**Maximum gap near the Fermi level and defect formation energy of point defects in crystals that contain nitrogen**

Listed below are maximum gap near the Fermi level and defect formation energy of 18 point defects in crystals that contain nitrogen. All values were calculated with PBEsol using Quantum ESPRESSO 7.5.

```
crystal     crystal structure                                                                     defect  max. gap near the Fermi level (eV)  defect formation energy (eV)
Sc3In2N5                 R-3m                                 N vacancy (next to 6 In), cell of 29 atoms                                0.35                           1.5
ScGaInN3                 Imm2  N interstitial, −2.4% biaxial strain in the (001) plane, cell of 31 atoms                                0.38                           2.0
Sc2InN3                  C2/m                        N vacancy (next to 2 In and 4 Sc), cell of 35 atoms                                0.56                           2.6
AlGaIn4N6                P3m1                                  N vacancy (site 6 of 6), cell of 35 atoms                                0.57                           1.4
Ga2InN3                 P-3m1                                           O interstitial, cell of 25 atoms                                0.66                           1.0
ScAlN2                   R-3m                                           H interstitial, cell of 29 atoms                                0.84                           1.8
YAl4GaN6                   Cm                                           N interstitial, cell of 37 atoms                                1.01                           3.1
GaAlN2                   P3m1                                         N-on-Al antisite, cell of 36 atoms                                1.06                           9.0
YScInN3                  P3m1                                         Y-on-Sc antisite, cell of 24 atoms                                1.07                           0.4
Al2Ga2InN5                R3m                                  N vacancy (site 3 of 5), cell of 29 atoms                                1.09                           4.0
Ga5InN6                    Cm                          In-on-Ga antisite (site 5 of 5), cell of 36 atoms                                1.22                           1.6
ScAlB2N4                   Pm                                               Al vacancy, cell of 31 atoms                                1.55                           6.3
SiGe5N8                    Pm                                 Ge vacancy (site 3 of 5), cell of 27 atoms                                1.63                           9.4
GaAl3N4                 Pm-3m                                           O interstitial, cell of 33 atoms                                1.86                           1.8
AlGa2N3                Cmc2_1                                  N vacancy (site 1 of 3), cell of 23 atoms                                1.99                           4.1
HfSi2N4                   R3m                          Si-on-Hf antisite (4-fold site), cell of 28 atoms                                2.14                           0.9
ScAlGa2N4               P-42m                                        Al-on-Sc antisite, cell of 32 atoms                                2.54                           0.1
Si3N4                  P6_3/m                                          Li interstitial, cell of 43 atoms                                4.12                           2.0
```

The table shows no clear tendency connecting defect formation energy with maximum gap near the Fermi level. At the ends of the maximum gap near the Fermi level range stand the N vacancy in Sc3In2N5, with 0.35 eV, and the Li interstitial in Si3N4, with 4.12 eV. Mean maximum gap near the Fermi level: 2.63 eV for the 3 crystals that contain silicon, 1.12 eV for the others.

Energies are given for neutral defects, with the pure elements as the source and sink of atoms.